## Point defects in crystals that contain sulfur, gap between filled and empty levels and maximum atomic spin moment from calculation

Listed are 12 point defects in crystals that contain sulfur with their gap between filled and empty levels and maximum atomic spin moment, as calculated with HSEsol in VASP. The crystal structures were relaxed beforehand with PBE+D3(BJ).

```
crystal    crystal structure                                      defect  gap between filled and empty levels (eV)  max. spin moment of an atom (μB)
Al2SeS                 P-6m2                  Cl-doped, cell of 72 atoms                                     0.065                              0.01
SnS2                  P6_3mc                   P-doped, cell of 24 atoms                                     0.422                              0.28
SbSI                    Pnma                                    12.5% Te                                     0.556                              0.44
WMoS4                  P-6m2                  Cl-doped, cell of 24 atoms                                     0.000                              0.21
Mo2TeSe2S               P3m1  Se vacancy (site 1 of 2), cell of 23 atoms                                     0.365                              0.01
WMoTe2S2                P3m1                  Cl-doped, cell of 24 atoms                                     0.000                              0.34
Sb2SeSI2              Pmn2_1                  Si-doped, cell of 24 atoms                                     0.881                              0.23
SiSeS                   Pban                  Br-doped, cell of 48 atoms                                     1.578                              0.24
Sb2S3                   Pnma                                     4.17% P                                     0.478                              0.26
Al4SeS3                 P3m1                   P-doped, cell of 32 atoms                                     0.295                              0.24
Mo4SeS7                 P3m1                                    3.57% Br                                     0.000                              0.31
MoS2                P6_3/mmc                  Re-doped, cell of 24 atoms                                     0.000                              0.34
```

No consistent connection between gap between filled and empty levels and maximum atomic spin moment appears in the table. Crystals that contain molybdenum, 5 in number, average a gap between filled and empty levels of 0.073 eV, the others 0.611 eV.